Below, the density and lattice parameter a are listed for 11 crystals of space group I4/mmm that contain oxygen. These values were obtained from calculations with r2SCAN+D3(BJ) in VASP 6.6.1.

| crystal | density (g/cm³) | a (Å) |
|---|---|---|
| Ca4P2O | 2.64 | 4.47 |
| Ca4As2O | 3.46 | 4.52 |
| Mg3Cu2Cl2O4 | 3.98 | 3.71 |
| Ca3Cu2Cl2O4 | 4.09 | 3.84 |
| Sr2CuBr2O2 | 5.25 | 3.97 |
| Ca4Bi2O | 5.42 | 4.71 |
| Sb3S3O2 | 5.47 | 3.82 |
| Zn3Cu2Cl2O4 | 5.83 | 3.81 |
| Gd2CuO4 | 8.30 | 3.87 |
| Hf2CO2 | 8.68 | 4.12 |
| CuBi2O4 | 9.51 | 3.92 |

The lattice parameter a ranges from 3.71 Å for Mg3Cu2Cl2O4 to 4.71 Å for Ca4Bi2O. No clear tendency is found when the lattice parameter a is compared with the density in this set. The 4 crystals that contain calcium have a mean lattice parameter a of 4.38 Å, and the others one of 3.89 Å.